The table lists the volume per atom and formation energy of 12 crystals of space group Pm, calculated with LDA in SIESTA 5.4.2.

| crystal | volume per atom (Å³) | formation energy (eV/atom) |
|---|---|---|
| WSnO5 | 12.9 | −2.1972 |
| MgZn2GaInO6 | 11.6 | −2.1636 |
| Li2H2SO | 10.1 | −1.3446 |
| ZrHfCoP | 15.6 | −1.0479 |
| NbMo3Se5S3 | 19.1 | −0.9046 |
| Ti3NbSi4 | 14.4 | −0.8318 |
| CoPdPt2Si4 | 13.7 | −0.6999 |
| Ti3NiSi4 | 13.5 | −0.6464 |
| Pb4TeSeS2 | 28.4 | −0.5426 |
| Ir4SiGe3 | 14.9 | −0.3909 |
| ZrHf2Ti3Al2Ni | 17.0 | −0.2923 |
| GeSnSe3S | 22.4 | −0.2922 |

Crystals with a larger volume per atom mostly have a higher formation energy as well. Exceptions exist. For ZrHfCoP, the volume per atom is 15.6 Å³ and the formation energy −1.0479 eV/atom, for Ti3NiSi4 they are 13.5 Å³ and −0.6464 eV/atom, so the volume per atom of ZrHfCoP is larger while its formation energy is lower. The tendency also fails for NbMo3Se5S3 and Ir4SiGe3: with 19.1 Å³ against 14.9 Å³, NbMo3Se5S3 has a larger volume per atom, while its formation energy of −0.9046 eV/atom is lower than Ir4SiGe3's −0.3909 eV/atom. Of all entries, Pb4TeSeS2 has the largest volume per atom (28.4 Å³) and Li2H2SO the smallest (10.1 Å³).